Comparison of crystals that contain gallium by mean nearest-neighbour distance, density and formation energy

Here you will find 11 crystals that contain gallium with their mean nearest-neighbour distance, density and formation energy, each value calculated using PET-MAD-S 1.6 as implemented in UPET 0.3.1.

```
crystal      structure  mean nearest-neighbour distance (Å)  density (g/cm³)  formation energy (eV/atom)
Al5Ga2As5P2        R3m                                 2.42              3.8                       -0.59
Al2GaAs3          P3m1                                 2.46              4.2                       -0.56
Ga5SbAs2P2        Imm2                                 2.44              5.0                       -0.40
Ga4As3F3            C2                                 2.08              5.0                       -1.13
Ga3InSb2P2         R3m                                 2.51              5.0                       -0.29
YSc6Ga3N10        Amm2                                 2.15              5.3                       -1.52
Ga5SbAs4            Cm                                 2.47              5.3                       -0.39
Sc3AlGa3N7          Cm                                 2.08              5.5                       -1.20
AlGaInBiSb4        I-4                                 2.76              5.5                       -0.04
GaInSb2          P-4m2                                 2.72              5.6                       -0.22
GaSb            P4/mmm                                 2.85              6.6                        0.06
```

By and large, the formation energy and the mean nearest-neighbour distance rise together here: where the formation energy is higher, the mean nearest-neighbour distance is usually larger too. A case that breaks the pattern is Ga4As3F3. Its formation energy of -1.13 eV/atom is higher than the -1.52 eV/atom of YSc6Ga3N10, and yet its mean nearest-neighbour distance, at 2.08 Å, is smaller than the 2.15 Å of YSc6Ga3N10. Averaged over the 6 crystals that contain antimony, the formation energy is -0.21 eV/atom, compared with -1.00 eV/atom for the rest.